Using VASP with r2SCAN, the minimum direct gap, formation energy and mean nearest-neighbour distance were calculated for 11 crystals that contain tin, and the results are collected below.

| crystal | structure | minimum direct gap (eV) | formation energy (eV/atom) | mean nearest-neighbour distance (Å) |
|---|---|---|---|---|
| SiGeSn2O8 | R3m | 3.2 | -1.8338 | 1.7042 |
| SnSiO4 | P321 | 3.0 | -2.1994 | 1.7428 |
| CaAl2SnO6 | R32 | 1.7 | -2.7847 | 1.9357 |
| ScCuSn2O6 | Amm2 | 0.5 | -1.7602 | 2.0074 |
| MgIn2SnO6 | P-6m2 | 0.6 | -1.9193 | 2.0274 |
| HfSnO4 | Pnc2 | 3.8 | -2.8808 | 2.0289 |
| Ba4SrSn5O15 | P4/mmm | 2.2 | -2.4964 | 2.2264 |
| YVNi2Sn2 | R3m | 0.8 | -0.4372 | 2.4854 |
| Sn4TeSe2S5 | Cm | 0.4 | -0.4112 | 2.6337 |
| SnPb4Se2S3 | I4mm | 0.2 | -0.6183 | 2.8916 |
| CsSnIBrCl | P4/mmm | 0.4 | -1.4030 | 3.1204 |

In general, the minimum direct gap is smaller where the formation energy is higher, although the trend is not strict. SiGeSn2O8 and CaAl2SnO6 run against this tendency. The formation energy of SiGeSn2O8 is higher (-1.8338 eV/atom against -2.7847 eV/atom), yet its minimum direct gap is larger (3.2 eV against 1.7 eV). Among the crystals listed, Sn4TeSe2S5 has the highest formation energy (-0.4112 eV/atom) and HfSnO4 the lowest (-2.8808 eV/atom). A mean formation energy of -2.2678 eV/atom is found for the 7 entries that contain oxygen, as against -0.7174 eV/atom for the others.